### In-plane Young's modulus and band gap in single layers that contain oxygen

For 14 single layers that contain oxygen, the in-plane Young's modulus and band gap given below were calculated with PBE, using GPAW 26.7.0.

<table>
<tr><th>crystal</th><th>in-plane Young's modulus (N/m)</th><th>band gap (eV)</th></tr>
<tr><td>CaH2O2</td><td>42</td><td>3.7</td></tr>
<tr><td>MgH2O2</td><td>65</td><td>3.4</td></tr>
<tr><td>GeO2</td><td>53</td><td>3.0</td></tr>
<tr><td>MgO</td><td>114</td><td>2.9</td></tr>
<tr><td>GeSnO4</td><td>132</td><td>2.8</td></tr>
<tr><td>CaO</td><td>121</td><td>2.5</td></tr>
<tr><td>ZnH2O2</td><td>47</td><td>2.3</td></tr>
<tr><td>CdH2O2</td><td>34</td><td>2.3</td></tr>
<tr><td>PtO2</td><td>132</td><td>1.7</td></tr>
<tr><td>ZnO</td><td>55</td><td>0.7</td></tr>
<tr><td>BaSnO2</td><td>6</td><td>0.0</td></tr>
<tr><td>CuSnO2</td><td>52</td><td>0.0</td></tr>
<tr><td>CdO</td><td>80</td><td>0.0</td></tr>
<tr><td>NiO</td><td>90</td><td>0.0</td></tr>
</table>

Averaged over the 4 crystals that contain hydrogen, the in-plane Young's modulus is 47 N/m. Over the other crystals it is 84 N/m. No clear relation between the band gap and the in-plane Young's modulus is apparent in the table.